Computed density, elastic constant C11 and lattice parameter a for crystals of space group P3m1 that contain sulfur

The density, elastic constant C11 and lattice parameter a of 9 crystals of space group P3m1 that contain sulfur were computed with r2SCAN+rVV10 in the unnamed plane-wave code. The table collects the results.

```
crystal	density (g/cm³)	C11 (GPa)	a (Å)
Mo4Te3Se4S	6.99	165.4	3.3742
Zr2SeS3	4.21	135.9	3.7023
ScInGe2S5	3.91	91.1	3.7153
SnSeS	5.15	121.7	3.7441
InGe2SbS5	4.52	93.6	3.7961
InGe2BiS5	5.14	86.4	3.8301
In4Se3S	5.26	72.5	3.9806
CdSn2Se2S	6.08	96.2	4.1238
Pb3TeSeS	8.04	90.4	4.3777
```

There is a tendency for the lattice parameter a to decrease as the elastic constant C11 increases. For CdSn2Se2S and ScInGe2S5 the order is not as expected. CdSn2Se2S has a higher elastic constant C11 (96.2 GPa against 91.1 GPa) and a larger lattice parameter a (4.1238 Å against 3.7153 Å). Mo4Te3Se4S has the highest elastic constant C11, at 165.4 GPa, and In4Se3S the lowest, at 72.5 GPa.